All 9 films with (010) faces in the table were run with PBEsol in Quantum ESPRESSO, and the columns give surface energy, ionisation energy, electron affinity and minimum direct gap.

```
crystal	crystal structure	film	surface energy (J/m²)	ionisation energy (eV)	electron affinity (eV)	minimum direct gap (eV)
SiO2(010)	Cc	13.1 Å	1.834	6.53	4.882	1.7
RbInBr4(010)	P2_1/c	7.2 Å	0.029	6.48	3.875	2.6
SnSiO4(010)	Pc	10.7 Å	0.736	7.96	5.218	2.9
Sn2Pb3Te3Se2(010)	Imm2	12.5 Å	0.193	4.19	3.655	0.5
Al2GaAs2P(010)	Imm2	17.8 Å	0.843	5.26	4.377	1.5
GaAl3N4(010)	Cm	6.3 Å	2.248	5.91	3.373	2.5
NaLiH4N2(010)	Fdd2	8.4 Å	0.213	4.04	1.701	2.3
Zn2SeS(010)	Cm	3.9 Å	0.348	6.14	3.196	2.9
ScAlInN3(010)	Imm2	6.7 Å	1.028	4.43	2.896	1.5
```

Crystals with a larger electron affinity mostly have a higher ionisation energy as well, though not in every case. Sn2Pb3Te3Se2(010) goes against this: its electron affinity is larger than that of Zn2SeS(010) (3.655 eV against 3.196 eV), yet its ionisation energy is lower, 4.19 eV against 6.14 eV. For the 3 entries that contain nitrogen, the mean electron affinity comes to 2.657 eV. The remaining crystals average 4.200 eV. SnSiO4(010) has the largest electron affinity here (5.218 eV), and NaLiH4N2(010) the smallest (1.701 eV).